Calculated maximum zone-centre phonon frequency without LO shift, lattice parameter a and elastic constant C33 of crystals with the wurtzite structure

Below are calculated values of maximum zone-centre phonon frequency without LO shift, lattice parameter a and elastic constant C33 for 8 crystals with the wurtzite structure. The calculations used PET-MAD-S 1.6+D3(BJ) in UPET 0.3.1.

```
crystal  max. phonon at Γ, no LO shift (cm⁻¹)  a (Å)  C33 (GPa)
AlN                                     740.8  3.096     363.76
InAs                                    213.8  4.281     114.37
BN                                     1150.6  2.536    1038.76
InSb                                    179.4  4.580      88.76
GaP                                     370.4  3.820     185.09
InN                                     579.5  3.538     226.46
GaN                                     690.5  3.173     387.14
AlSb                                    332.3  4.341     108.10
```

BN has the highest elastic constant C33 in the table, at 1038.76 GPa. InSb has the lowest, at 88.76 GPa. Crystals with a higher elastic constant C33 mostly have a smaller lattice parameter a. The tendency has exceptions. Compare GaN with AlN. The elastic constant C33 of GaN is higher, at 387.14 GPa versus 363.76 GPa. Its lattice parameter a, at 3.173 Å versus 3.096 Å, is larger all the same. In the series BN 1038.76 GPa, AlN 363.76 GPa, GaN 387.14 GPa, InN 226.46 GPa, one element moves down its group of the periodic table. The elastic constant C33 does not change in one direction throughout.